What the table holds is the elastic constant C33 and mean nearest-neighbour distance of 6 crystals of space group R-3m, and every value comes from a PBEsol calculation run in GPAW 26.7.0.

| crystal | C33 (GPa) | mean nearest-neighbour distance (Å) |
|---|---|---|
| K4ZnAs2 | 42.0 | 2.89 |
| InSbTe2 | 50.5 | 3.11 |
| InAgO2 | 319.1 | 2.09 |
| KLuF4 | 79.9 | 2.26 |
| CsRbH2 | 20.6 | 3.01 |
| Mg3Sn2S2 | 102.3 | 2.63 |

Nothing in the table has an elastic constant C33 above that of InAgO2, 319.1 GPa, or below that of CsRbH2, 20.6 GPa. There's a trend here: go to a larger mean nearest-neighbour distance and the elastic constant C33 tends to be lower. Take InSbTe2 and K4ZnAs2, though. The mean nearest-neighbour distance of InSbTe2 is larger, 3.11 Å to 2.89 Å, but its elastic constant C33, at 50.5 GPa, is higher than the 42.0 GPa of K4ZnAs2.